Calculated net spin moments per atom of crystals of two elements

Calculations with RPBE, carried out in SIESTA, yielded the net spin moments per atom of the 20 crystals of two elements shown in the table. The geometries were taken from an earlier relaxation with PBEsol. The mean atomic mass listed in the table is obtained from the formula alone.

\begin{tabular}{lrr}
\hline
crystal & mean atomic mass (u) & net moment per atom (μB) \\
\hline
Mn3Sn (P6\_3/mmc) & 71 & 1.29 \\
FeCo (Imma) & 57 & 2.07 \\
VSe (Cmcm) & 65 & 0.00 \\
FePt3 (P4/mmm) & 160 & 0.00 \\
VO2 (rutile) & 28 & 0.33 \\
FeCo (R-3m) & 57 & 2.08 \\
MnS (NiAs type) & 43 & 0.00 \\
MnTe (NiAs type) & 91 & 0.00 \\
FeNi (R-3m) & 57 & 1.61 \\
FeNi (P4/mmm) & 57 & 1.64 \\
FeNi (Imma) & 57 & 1.65 \\
VCo2 (CdI2 type) & 56 & 0.53 \\
Mn2Sn (P6\_3/mmc) & 76 & 2.01 \\
MnSe (NiAs type) & 67 & 0.00 \\
VO2 (P4\_2/mnm) & 28 & 0.33 \\
Mn5Se8 (C2/m) & 70 & 0.19 \\
Mn5O8 (C2/m) & 31 & 0.08 \\
FeGe2 (I4/mcm) & 67 & 0.00 \\
FeNi (Fd-3m) & 57 & 1.65 \\
Fe4Co (Fmmm) & 56 & 2.25 \\
\hline
\end{tabular}

Within this set, the mean atomic mass gives no clear indication of the net spin moment per atom.